The table lists 8 crystals that contain oxygen. For each, the density, minimum direct gap and effective hole mass come from PBEsol calculations run in the unnamed code.

```
crystal    structure  density (g/cm³)  minimum direct gap (eV)  hole mass (mₑ)
Ba3Lu2O6      I4/mmm             7.37                     2.55             1.7
ZrCdO3           R3c             6.51                     2.62             2.3
Zn7CdO8         Amm2             5.93                     0.39             0.3
Zr4SeO7         Pmm2             5.71                     1.16             0.9
NbAlO4          Pbcn             5.08                     2.85             1.4
Mg2SiSnO6         R3             4.83                     3.64             2.2
MgZnSi2O6         R3             4.50                     4.73             2.2
Sc2O3         Pna2_1             3.77                     4.26             2.5
```

In most cases, the crystal with the larger minimum direct gap has the lower density. Not every pair follows the tendency. Ba3Lu2O6 has a larger minimum direct gap than Zn7CdO8 (2.55 eV against 0.39 eV), yet its density of 7.37 g/cm³ is higher than the 5.93 g/cm³ of Zn7CdO8. The density is highest for Ba3Lu2O6 (7.37 g/cm³) and lowest for Sc2O3 (3.77 g/cm³).